Density and volume per atom of crystals that contain sulfur

Using VASP 6.6.1 with PBE, the density and volume per atom were calculated for 17 crystals that contain sulfur, and the results are collected in the table below. The column with the mean atomic mass follows from the formula alone and is not a calculated result.

| crystal | structure | density (g/cm³) | volume per atom (Å³) | mean atomic mass (u) |
|---|---|---|---|---|
| Ta3S | Cu3Au type | 13.96 | 17.1 | 143.73 |
| Hf2WS2 | P4/mmm | 8.56 | 23.5 | 120.99 |
| Tl3S2 | R-3m | 7.79 | 28.9 | 135.45 |
| Ta2S3 | Pm-3m | 7.19 | 21.1 | 91.62 |
| Zr2S | antifluorite | 5.99 | 19.8 | 71.50 |
| Sn2TeS | P6_3/mmc | 5.64 | 29.2 | 99.27 |
| CdS | P6_3/mmc | 4.81 | 24.9 | 72.23 |
| TeS2 | I4_1/amd | 4.73 | 22.4 | 63.91 |
| HoS4 | P-43m | 4.28 | 22.7 | 58.63 |
| ZnS3 | P-42_1m | 3.67 | 18.3 | 40.39 |
| GaS2 | P4/mmm | 3.51 | 21.1 | 44.61 |
| Mg3CdS4 | I4/mmm | 3.49 | 18.6 | 39.20 |
| HoS4 | Pm-3m | 3.46 | 28.1 | 58.63 |
| NaS6 | Fm-3m | 2.83 | 18.1 | 30.76 |
| Si4S | P4/mmm | 2.71 | 17.7 | 28.88 |
| CdS5 | I4/mmm | 2.69 | 28.0 | 45.45 |
| Na4AgS3 | P4/mmm | 1.98 | 31.1 | 37.00 |

Ta3S has the highest density in the table (13.96 g/cm³), while the lowest density belongs to Na4AgS3 (1.98 g/cm³). On the whole, the mean atomic mass tends to be higher where the density is higher. An exception is ZnS3: its density is higher than that of HoS4 (Pm-3m) (3.67 g/cm³ against 3.46 g/cm³), yet its mean atomic mass is lower (40.39 u against 58.63 u). Each atom in HoS4 (Pm-3m) occupies 28.1 Å³, while in ZnS3 it occupies 18.3 Å³. Since density is the mean atomic mass over the volume per atom, this extra space makes HoS4 (Pm-3m) less dense than ZnS3, even though its atoms are heavier.